The following formation energies of 12 crystals of four elements come from calculations I ran in Quantum ESPRESSO with PBE. Unlike the other columns, the mean atomic mass is fixed by the formula.

```
crystal              mean atomic mass (u)  formation energy (eV/atom)
LiTi4TlO8 (F-43m)                   37.91                     -2.5000
Al2InAs2N (I-4m2)                   55.44                     -0.3287
Na2LiBiO4 (P-6m2)                   40.74                     -1.0484
TiCo2MoSi2 (Pmn2_1)                 52.98                     -0.6853
MnFeNiPd (Ama2)                     68.97                     -0.0114
NbCuWO6 (R3)                        48.48                     -1.9753
Ga3InSb2As2 (R3m)                   89.67                     -0.2070
CaCoPdAs2 (I-4m2)                   71.05                     -0.5617
Sr3VMoO7 (I4mm)                     43.48                     -2.6164
Ti2SnPbSe6 (P4/mmm)                 89.55                     -0.5372
BaLiGaF6 (P-31c)                    36.44                     -3.2098
MnFeAgO4 (Imma)                     40.38                     -1.1047
```

- As a rule, a higher formation energy goes with a higher mean atomic mass in this table, with some exceptions.
- Al2InAs2N goes against this. Its formation energy is higher than that of CaCoPdAs2 (-0.3287 eV/atom against -0.5617 eV/atom), yet its mean atomic mass is lower (55.44 u against 71.05 u).
- Another case I noted: the formation energy of Na2LiBiO4 is higher than that of NbCuWO6 (-1.0484 eV/atom and -1.9753 eV/atom), while its mean atomic mass, at 40.74 u, is lower than the 48.48 u I obtained for NbCuWO6.
- Among the 3 entries that contain lithium, the formation energy averages -2.2527 eV/atom. The remaining crystals average -0.8920 eV/atom.
- At the top end of formation energy is MnFeNiPd with -0.0114 eV/atom. At the bottom end is BaLiGaF6 with -3.2098 eV/atom.